**Crystals that contain mercury and their calculated bulk modulus and band gap**

For 7 crystals that contain mercury, the bulk modulus and band gap given here were obtained from r2SCAN+D3(BJ) calculations carried out with VASP.

| crystal | bulk modulus (GPa) | band gap (eV) |
|---|---|---|
| LiHgP (half-Heusler) | 61.94 | 0.0 |
| HgCdSe2 (P-4m2) | 53.29 | 0.2 |
| HgCdTe2 (P-4m2) | 42.93 | 0.3 |
| Hg2SeS (P2_1/m) | 23.27 | 1.4 |
| Hg4SeS3 (Pm) | 23.93 | 1.5 |
| HgS (Pnma) | 25.05 | 1.7 |
| HgBr (I4/mmm) | 23.06 | 2.2 |

The band gap and the bulk modulus tend to move in opposite directions: where the band gap is larger, the bulk modulus is mostly lower. HgS and Hg2SeS go against this: HgS has the larger band gap of the two (1.7 eV against 1.4 eV), yet its bulk modulus is higher (25.05 GPa against 23.27 GPa). Taken separately, the 3 crystals that contain sulfur average 1.5 eV in band gap, and the rest average 0.7 eV. At one end of the range stands HgBr, whose band gap of 2.2 eV is the largest in the table, and at the other end LiHgP, with 0.0 eV.